For 18 films that contain niobium, the mean nearest-neighbour distance and surface energy were calculated with SevenNet-0 in SevenNet 0.13.0 and are given below.

```
crystal         crystal structure    film  mean nearest-neighbour distance (Å)  surface energy (J/m²)
NbAl3(100)                 I4/mmm   3.8 Å                               2.7603                  1.768
TaNbAl6(010)                 C2/m   7.7 Å                               2.7124                  1.515
Nb4WMo5(110)               P4/mmm   9.0 Å                               2.6629                  2.442
TiNbGe4(110)                 F222   8.7 Å                               2.6191                  1.143
TiNbSi4(110)                 F222   8.3 Å                               2.5406                  1.919
Nb2AsP(010)                    Pc   9.6 Å                               2.5136                  1.380
TaNbP2(010)                  Pmm2   5.0 Å                               2.4926                  2.097
NbVAsP(100)                  Imm2   5.0 Å                               2.4742                  1.666
Nb2Mo3(100)                  C2/m   6.5 Å                               2.4672                  2.897
NbP(110)                   I4_1md   8.3 Å                               2.4654                  1.636
Nb2AlC(10-10)            P6_3/mmc   8.1 Å                               2.3152                  2.616
ZrNbCN(11-20)                 R3m   4.8 Å                               2.1686                  2.301
Ba2LaNbO6(010)               C2/m   6.1 Å                               2.1517                  0.760
Ti2NbCN2(001)                Immm  13.7 Å                               2.1063                  2.396
TaNbN2(11-20)               P-6m2   4.4 Å                               2.0958                  2.108
NbO(110)                    Pm-3m  10.9 Å                               2.0902                  1.558
Ta2NbN3(10-10)              P-62m  13.5 Å                               2.0816                  1.944
TiNbCN(11-20)                 R3m   7.6 Å                               2.0699                  2.396
```

The highest surface energy belongs to Nb2Mo3(100) and the lowest surface energy to Ba2LaNbO6(010). In this set, knowing the mean nearest-neighbour distance gives no useful indication of the surface energy.